### Debye temperature and Young's modulus of crystals that contain selenium

The Debye temperature and Young's modulus of 10 crystals that contain selenium were calculated with PET-MAD-S 1.6. The program was UPET. The results are in the table.

<table>
<tr><th>crystal</th><th>structure</th><th>elastic Debye temperature (K)</th><th>Young's modulus (GPa)</th></tr>
<tr><td>GaIn2Se3</td><td>Immm</td><td>220.4</td><td>58.39</td></tr>
<tr><td>Sn6Te3Se2S</td><td>C2/m</td><td>208.8</td><td>58.32</td></tr>
<tr><td>LiAsSe2</td><td>P4/mmm</td><td>303.5</td><td>79.33</td></tr>
<tr><td>Ru2SnSeS2</td><td>Pc</td><td>423.6</td><td>198.54</td></tr>
<tr><td>Ag3Bi2AsSe6</td><td>P-3m1</td><td>190.1</td><td>54.11</td></tr>
<tr><td>TiMoSe4</td><td>Imma</td><td>325.9</td><td>108.01</td></tr>
<tr><td>Al2In2SeS5</td><td>C2</td><td>350.8</td><td>93.25</td></tr>
<tr><td>ZnCdTeSe</td><td>P3m1</td><td>197.1</td><td>48.28</td></tr>
<tr><td>MgZnSe2</td><td>P-4m2</td><td>266.4</td><td>59.56</td></tr>
<tr><td>BaYSe2F</td><td>P4/mmm</td><td>282.0</td><td>81.55</td></tr>
</table>

The Debye temperature ranges from 190.1 K for Ag3Bi2AsSe6 to 423.6 K for Ru2SnSeS2. There is a trend. A higher Debye temperature tends to go with a higher Young's modulus.

Compare LiAsSe2 and BaYSe2F. The Debye temperature is higher for LiAsSe2, 303.5 K against 282.0 K. Still, the Young's modulus of LiAsSe2 is lower, 79.33 GPa against 81.55 GPa. 3 crystals in the table contain sulfur. Their mean Debye temperature is 327.7 K. The other crystals have a mean Debye temperature of 255.1 K.